## Crystals that contain caesium: calculated maximum zone-centre phonon frequency without LO shift, minimum optical phonon frequency, formation energy and minimum direct gap

The table gives the maximum zone-centre phonon frequency without LO shift, minimum optical phonon frequency, formation energy and minimum direct gap of 8 crystals that contain caesium, all of which I computed at the PBEsol level using GPAW.

| crystal | max. phonon at Γ, no LO shift (cm⁻¹) | min. optical phonon at Γ (cm⁻¹) | formation energy (eV/atom) | minimum direct gap (eV) |
|---|---|---|---|---|
| CsCdP (P4/nmm) | 248.4 | 57.9 | −0.37 | 0.42 |
| Cs2Pt3Se2S2 (Fmm2) | 349.0 | 46.4 | −0.73 | 1.46 |
| CsNaSe (P4/nmm) | 204.7 | −84.1 | −0.80 | 1.52 |
| Cs2GeSnI6 (P4/m) | 123.0 | −98.4 | −1.09 | 0.15 |
| Cs2LiBiBr6 (P4/mmm) | 198.2 | −34.3 | −1.44 | 0.64 |
| CsTiTlCl6 (P3m1) | 330.6 | 21.8 | −1.65 | 2.17 |
| Cs2BrCl (P4/mmm) | 122.3 | 38.9 | −1.95 | 4.68 |
| CsRbNiF6 (F-43m) | 637.2 | 63.9 | −2.22 | 1.82 |

The formation energy ranges from −2.22 eV/atom for CsRbNiF6 to −0.37 eV/atom for CsCdP. A larger minimum direct gap mostly goes along with a lower formation energy in this set. An exception is found for Cs2Pt3Se2S2 and Cs2GeSnI6: the minimum direct gap of Cs2Pt3Se2S2 is larger (1.46 eV against 0.15 eV), yet its formation energy is higher (−0.73 eV/atom against −1.09 eV/atom). CsNaSe and Cs2LiBiBr6 form a further counterexample. Here CsNaSe has the larger minimum direct gap, 1.52 eV compared with 0.64 eV for Cs2LiBiBr6, whereas its formation energy, −0.80 eV/atom, is higher than the −1.44 eV/atom found for Cs2LiBiBr6. Where a phonon frequency in this table is negative, it represents an imaginary mode. I take this as evidence that the structure is not stable in this form.